This entry records maximum shift of a host atom, outward shift of the neighbours and defect formation energy of 7 oxygen vacancies in crystals that contain oxygen. The values were calculated with MACE-MPA-0+D3(BJ), using MACE.

```
crystal    crystal structure                                               defect  max. shift of a host atom (Å)  mean outward shift of neighbours (Å)  defect formation energy (eV)
SrTiO3      cubic perovskite                          O vacancy, cell of 34 atoms                          0.204                                 0.122                           5.0
ZrHf3O8                I-42m  O vacancy (next to 1 Hf and 1 Zr), cell of 23 atoms                          0.217                                 0.100                           5.9
LaYO3                   P3m1            O vacancy (3-fold site), cell of 29 atoms                          0.308                                 0.094                           5.9
SiGeO4                P2_1/c  O vacancy (next to 1 Ge and 2 Si), cell of 35 atoms                          0.181                                 0.066                           5.7
LaScNb2O8                I-4            O vacancy (site 2 of 2), cell of 23 atoms                          0.302                                -0.010                           5.1
SiSn3O8                  R-3           O vacancy (next to 3 Sn), cell of 23 atoms                          0.356                                -0.054                           3.5
GaInO3                    Cm            O vacancy (site 2 of 6), cell of 29 atoms                          0.483                                -0.356                           3.0
```

At the top of the range in outward shift of the neighbours stood the O vacancy in SrTiO3 with 0.122 Å, and at the bottom the O vacancy in GaInO3 with -0.356 Å. On the whole, a larger maximum shift of a host atom went with a smaller outward shift of the neighbours in this table. The O vacancy in ZrHf3O8 and the O vacancy in SiGeO4 did not fit the tendency. The O vacancy in ZrHf3O8 had the larger maximum shift of a host atom, 0.217 Å against 0.181 Å, and still the larger outward shift of the neighbours, 0.100 Å against 0.066 Å.